## Calculated values of ionisation energy and band gap for films with (11-20) faces that contain germanium

Using VASP, PBEsol calculations were carried out for 7 films with (11-20) faces that contain germanium. The table holds their calculated ionisation energy and band gap.

```json
[
  {"crystal": "ZnGeO3(11-20)", "crystal structure": "R-3", "film": "5.0 Å", "ionisation energy (eV)": 7.093, "band gap (eV)": 2.1},
  {"crystal": "Si2Ge(11-20)", "crystal structure": "P3m1", "film": "5.8 Å, H-capped", "ionisation energy (eV)": 4.739, "band gap (eV)": 1.4},
  {"crystal": "SiGe(11-20)", "crystal structure": "P3m1", "film": "5.9 Å, H-capped", "ionisation energy (eV)": 4.690, "band gap (eV)": 1.4},
  {"crystal": "Ge2SnSe3(11-20)", "crystal structure": "P3m1", "film": "6.0 Å", "ionisation energy (eV)": 4.599, "band gap (eV)": 0.4},
  {"crystal": "Si3Ge(11-20)", "crystal structure": "R3m", "film": "9.7 Å, H-capped", "ionisation energy (eV)": 4.570, "band gap (eV)": 0.9},
  {"crystal": "Ge(11-20)", "crystal structure": "R-3", "film": "7.4 Å, H-capped", "ionisation energy (eV)": 4.569, "band gap (eV)": 1.0},
  {"crystal": "GeSn2C(11-20)", "crystal structure": "R3m", "film": "7.8 Å", "ionisation energy (eV)": 4.286, "band gap (eV)": 0.2}
]
```

Of all entries, ZnGeO3(11-20) gave the largest band gap (2.1 eV) and GeSn2C(11-20) the smallest (0.2 eV). Crystals with a larger band gap mostly had a higher ionisation energy as well. Ge(11-20) and Ge2SnSe3(11-20) went against this tendency. Ge(11-20) had the larger band gap (1.0 eV against 0.4 eV), yet its ionisation energy (4.569 eV) was lower than that of Ge2SnSe3(11-20) (4.599 eV).